Crystals that contain germanium: band gap, effective hole mass and formation energy

Calculations with PBEsol in Quantum ESPRESSO give the band gap, effective hole mass and formation energy of the 7 crystals that contain germanium listed in the table below.

```
crystal	structure	band gap (eV)	hole mass (mₑ)	formation energy (eV/atom)
Si2GeN4	Pm	3.64	1.16	-0.892
Zn2GeO4	spinel	1.47	1.19	-1.570
Zn2GeSnO6	R3	1.44	2.66	-1.599
Si3GeC4	Cm	2.14	0.66	-0.107
Si5GeN8	Pm	3.99	1.07	-1.070
NaGaGe2O6	C2/c	2.86	3.81	-1.838
GeSiC2	P-4m2	1.38	0.42	0.053
```

Of all the crystals in the table, NaGaGe2O6 has the largest effective hole mass, 3.81 mₑ, and GeSiC2 the smallest, 0.42 mₑ. The effective hole mass tends to run against the formation energy. Crystals whose formation energy is higher mostly show a smaller effective hole mass, though not in every case.

Exceptions exist, and Si2GeN4 and Si5GeN8 provide one. Although Si2GeN4 has the higher formation energy of the two, -0.892 eV/atom against -1.070 eV/atom, its effective hole mass of 1.16 mₑ is larger than that of Si5GeN8, 1.07 mₑ. Averaged over the 3 crystals that contain oxygen, the effective hole mass comes to 2.55 mₑ, compared with 0.83 mₑ for the rest.